Computed effective hole mass, effective electron mass and band gap of crystals of three elements

For 20 crystals of three elements, we calculated the effective hole mass, effective electron mass and band gap with PW91, using SIESTA. The results are collected in the table. Before these calculations, the structures had been relaxed with another method, PBEsol. The mean atomic mass in the table is not a result of the calculations. It follows directly from the chemical formula.

| crystal | structure | hole mass (mₑ) | mean atomic mass (u) | electron mass (mₑ) | band gap (eV) |
|---|---|---|---|---|---|
| Si3GeSn2 | I-4m2 | 0.088 | 66 | 0.06 | 0.3 |
| AlGa2As3 | P3m1 | 0.145 | 65 | 0.06 | 0.7 |
| Ca4As2O | I4/mmm | 0.336 | 47 | 0.25 | 1.3 |
| SiGe3O8 | P2/m | 1.338 | 31 | 0.29 | 1.9 |
| KNaI2 | R-3m | 0.921 | 79 | 0.31 | 4.0 |
| Lu3InN4 | C2/m | 0.523 | 87 | 0.31 | 0.8 |
| SiSnC2 | P3m1 | 0.447 | 43 | 0.32 | 0.7 |
| HfSnO4 | I4_1md | 1.766 | 60 | 0.32 | 2.1 |
| Mg4CdO5 | I4/mmm | 0.645 | 29 | 0.32 | 1.5 |
| Ca3AsN | Pnma | 0.257 | 42 | 0.33 | 0.9 |
| Mg4ZnO5 | I4/mmm | 0.843 | 24 | 0.34 | 2.9 |
| Na4BrCl3 | P4/mmm | 0.874 | 35 | 0.35 | 3.2 |
| Mg4ZnO5 | R-3m | 1.165 | 24 | 0.36 | 3.5 |
| ScAlN2 | R-3m | 0.484 | 25 | 0.36 | 0.7 |
| Si3GeC4 | Cm | 0.643 | 26 | 0.36 | 2.3 |
| Ag3SbS3 | R3c | 0.439 | 77 | 0.44 | 0.5 |
| Si3PbC4 | Cm | 0.632 | 42 | 0.46 | 1.5 |
| SnSiO4 | C222_1 | 3.494 | 35 | 0.56 | 3.0 |
| LaAlO3 | P2_1/m | 1.278 | 43 | 0.60 | 4.5 |
| ZrSO | P2_13 | 0.633 | 46 | 0.93 | 2.4 |

Of all crystals in the table, SnSiO4 has the largest effective hole mass (3.494 mₑ), and Si3GeSn2 has the smallest effective hole mass (0.088 mₑ). In most cases, the crystals whose band gap is larger are also those whose effective hole mass is larger.

Not every pair fits. Take Na4BrCl3 (band gap 3.2 eV, effective hole mass 0.874 mₑ) and HfSnO4 (band gap 2.1 eV, effective hole mass 1.766 mₑ): Na4BrCl3 has the larger band gap, yet its effective hole mass is smaller. The tendency is broken once more by Mg4ZnO5 (I4/mmm) and SiGe3O8. Although the band gap of Mg4ZnO5 (I4/mmm) is larger (2.9 eV against 1.9 eV), the effective hole mass of Mg4ZnO5 (I4/mmm) is smaller, with 0.843 mₑ against 1.338 mₑ. If you split the table into the 9 crystals that contain oxygen and the rest, the mean effective hole mass is 1.278 mₑ for the first group and 0.496 mₑ for the second.

Band gaps calculated with PW91 are usually smaller than measured ones.